### A look at the density, maximum zone-centre phonon frequency without LO shift and minimum optical phonon frequency of crystals of space group P-6m2 that contain iridium

Using UPET and PET-OMAD-S, I worked out the density, maximum zone-centre phonon frequency without LO shift and minimum optical phonon frequency of 8 crystals of space group P-6m2 that contain iridium. The results are gathered in the table.

```
crystal,density (g/cm³),"max. phonon at Γ, no LO shift (cm⁻¹)",min. optical phonon at Γ (cm⁻¹)
PtIr3,22.38,204.47,53.96
NiIr11,21.81,258.81,28.50
TaNbIr6,20.30,217.44,99.64
NiIr3,19.86,259.59,87.71
TiNbIr6,18.72,254.46,109.60
GaIr2Pb,14.83,182.51,102.11
GaIr2Bi,14.70,174.89,84.47
GaIr2Sn,13.46,192.76,114.33
```

PtIr3 has the highest density here (22.38 g/cm³), while GaIr2Sn sits at the other end with 13.46 g/cm³. As a rule of thumb, the density and the minimum optical phonon frequency pull in opposite directions here: where the density is higher, the minimum optical phonon frequency tends to be lower. The rule does not hold for TaNbIr6 compared with GaIr2Bi. Its density is higher (20.30 g/cm³ versus 14.70 g/cm³), but its minimum optical phonon frequency is higher (99.64 cm⁻¹ versus 84.47 cm⁻¹).